Calculated change in volume per atom, density of states near the Fermi level and distance to the site's neighbours of point defects in crystals that contain titanium

The table reports change in volume per atom, density of states near the Fermi level and distance to the site's neighbours for 12 point defects in crystals that contain titanium. These values were not measured but calculated, with r2SCAN in the unnamed plane-wave code.

| crystal | crystal structure | defect | change in volume (%) | DOS within 0.4 eV of the Fermi level (states/eV per atom) | mean distance to neighbours (Å) |
|---|---|---|---|---|---|
| TiTa2O6 | C2/m | 8.33% N | -0.205 | 0.288 | 2.00 |
| ZrTiF6 | Fm-3m | Sc-doped, cell of 32 atoms | -2.571 | 0.295 | 2.02 |
| Zr3HfTiN5 | R3m | Mo-doped, cell of 40 atoms | -0.637 | 0.332 | 2.28 |
| Sr2TiRuO6 | P4/mmm | La-doped, cell of 40 atoms | 0.404 | 0.337 | 2.72 |
| Hf2Ti3N5 | I4/mmm | C-doped, cell of 50 atoms | 0.292 | 0.374 | 2.13 |
| Ti3Nb2CN4 | Cm | Ta-doped, cell of 30 atoms | -0.101 | 0.387 | 2.17 |
| ZrTi2N3 | I4/mmm | Hf-doped, cell of 30 atoms | 1.379 | 0.391 | 2.21 |
| Ti2N | I4_1/amd | 5% V | -0.806 | 0.478 | 2.01 |
| Ti5Sn3 | P6_3/mcm | Zr-doped, cell of 32 atoms | 0.843 | 0.818 | 3.24 |
| Ti4Co7Ge6 | Im-3m | 16.7% Sb | 3.394 | 0.862 | 2.50 |
| Ti3In | P6_3/mmc | Hf-doped, cell of 24 atoms | 1.159 | 1.108 | 2.98 |
| Ti | hcp | 3.12% Sr | 2.751 | 1.160 | 3.06 |

A broad positive relation between density of states near the Fermi level and change in volume per atom is seen: the crystals with a higher density of states near the Fermi level mostly show a larger change in volume per atom. The tendency does not hold for Ti2N with 5% V and La-doped Sr2TiRuO6. With a density of states near the Fermi level of 0.478 states/eV per atom, Ti2N with 5% V exceeds La-doped Sr2TiRuO6 (0.337 states/eV per atom), but its change in volume per atom, -0.806 %, is smaller than that of La-doped Sr2TiRuO6, 0.404 %.